In the following table, 7 films with (001) faces are compared by their mean nearest-neighbour distance, surface energy and electron affinity, each value calculated with LDA in SIESTA 5.4.2.

```
crystal	crystal structure	film	mean nearest-neighbour distance (Å)	surface energy (J/m²)	electron affinity (eV)
NaCl(001)	rock salt	5.6 Å	2.713	0.28	1.38
MgO(001)	rock salt	8.4 Å	2.082	1.27	1.37
MgF2(001)	rutile	13.8 Å	1.934	1.39	1.59
ZnF2(001)	rutile	7.8 Å	1.915	1.20	3.56
ZrTiO4(001)	I4_1/a	7.8 Å	1.873	1.44	4.36
TiO2(001)	C2/m	12.7 Å	1.841	0.85	4.51
SiO2(001)	rutile	6.7 Å	1.697	3.53	4.70
```

At one end of the range lies NaCl(001), with a mean nearest-neighbour distance of 2.713 Å. At the other lies SiO2(001), with 1.697 Å. A tendency can be seen for the electron affinity to be smaller in crystals whose mean nearest-neighbour distance is larger. For NaCl(001) and MgO(001) the tendency does not hold. With 2.713 Å, the mean nearest-neighbour distance of NaCl(001) is larger than the 2.082 Å of MgO(001), yet its electron affinity, 1.38 eV, is larger than 1.37 eV.